Table of minimum direct gap, effective electron mass, density and mean nearest-neighbour distance for crystals that contain oxygen

I calculated the minimum direct gap, effective electron mass, density and mean nearest-neighbour distance of 14 crystals that contain oxygen with LDA, using VASP, and collected the results in the following table.

```
crystal,minimum direct gap (eV),electron mass (mₑ),density (g/cm³),mean nearest-neighbour distance (Å)
CuBiSO (P4/nmm),0.678,0.2,8.721,2.3231
Mg2ZrSnO6 (P4/mmm),0.949,0.3,4.589,2.1572
ZrHfPb2O6 (Pmm2),2.494,0.3,9.326,2.1161
BaTiO3 (P4mm),2.013,0.6,6.226,2.0895
ZrTiGe2O6 (P4/mmm),1.422,0.3,5.127,2.0805
LaLuMgO4 (I4mm),2.876,0.5,7.923,2.0304
LaSbO4 (Cmc2_1),2.628,0.6,6.778,2.0281
LaLuScAlO6 (R3),4.577,2.8,7.037,1.9887
CaGeO3 (Pnma),2.710,0.6,5.274,1.9696
Na2TaNbO6 (Amm2),3.708,2.0,4.332,1.9386
KTi2AlO6 (Amm2),3.151,2.1,2.772,1.8483
YNbSiGeO8 (I-4m2),3.246,2.3,5.078,1.7566
SbPO5 (C2/c),3.006,0.7,4.505,1.6441
GaPO4 (P3_121),4.787,0.5,3.703,1.5801
```

LaLuScAlO6 had the largest effective electron mass of all the crystals, 2.8 mₑ, whereas the effective electron mass of CuBiSO was the smallest, 0.2 mₑ. Crystals with a larger minimum direct gap tended to have a larger effective electron mass as well. This did not hold for GaPO4 and SbPO5. The minimum direct gap of GaPO4 was larger, 4.787 eV against 3.006 eV, yet its effective electron mass was smaller, 0.5 mₑ against 0.7 mₑ. Splitting the table into the 3 crystals that contain zirconium and the rest gave a mean effective electron mass of 0.3 mₑ for the first group and 1.2 mₑ for the second.